### Calculated ionisation energy, electron affinity and band gap of films that contain zinc

The table below lists the ionisation energy, electron affinity and band gap of 15 films that contain zinc, calculated with HSE06@PBE in GPAW 26.7.0. These calculations start from structures that had already been relaxed with PBE.

| crystal | crystal structure | film | ionisation energy (eV) | electron affinity (eV) | band gap (eV) |
|---|---|---|---|---|---|
| ZnTe(110) | zinc blende | 4.4 Å | 5.93 | 2.81 | 3.127 |
| ZnCd2Te3(11-20) | P3m1 | 4.6 Å | 5.90 | 3.18 | 2.722 |
| MgZn2SeS2(11-20) | P3m1 | 7.9 Å | 6.85 | 3.37 | 3.475 |
| Mg2ZnO3(100) | C2/m | 6.4 Å | 6.56 | 2.57 | 3.990 |
| ZnSnO3(0001) | R-3 | 9.5 Å | 8.30 | 4.72 | 3.583 |
| ZnS(10-10) | wurtzite | 10.0 Å | 6.83 | 3.48 | 3.352 |
| ZnBe3TeSe2S(010) | Cm | 3.8 Å | 6.08 | 3.45 | 2.630 |
| CaZn2As2(11-20) | P-3m1 | 8.4 Å | 4.56 | 3.02 | 1.543 |
| ZnCdSe2(11-20) | R3m | 8.4 Å | 6.36 | 4.01 | 2.349 |
| ZnGeN2(010) | Pna2_1 | 9.7 Å | 6.94 | 4.14 | 2.806 |
| Zn3SO2(100) | Imm2 | 6.9 Å | 7.31 | 4.07 | 3.246 |
| ZnCl2(110) | I-42d | 10.3 Å | 8.82 | 3.71 | 5.106 |
| MgZnCdO3(11-20) | P3m1 | 5.0 Å | 6.86 | 3.95 | 2.909 |
| ZnSe(11-20) | wurtzite | 8.1 Å | 6.55 | 3.56 | 2.994 |
| MgZnO2(11-20) | P-6m2 | 7.0 Å | 6.29 | 3.36 | 2.935 |

On the whole, the ionisation energy tends to rise with the electron affinity. For ZnBe3TeSe2S(010) and Mg2ZnO3(100) the pattern is reversed: ZnBe3TeSe2S(010) has the larger electron affinity (3.45 eV vs 2.57 eV) but the lower ionisation energy (6.08 eV vs 6.56 eV). The highest ionisation energy in the table belongs to ZnCl2(110), at 8.82 eV, and the lowest to CaZn2As2(11-20), at 4.56 eV.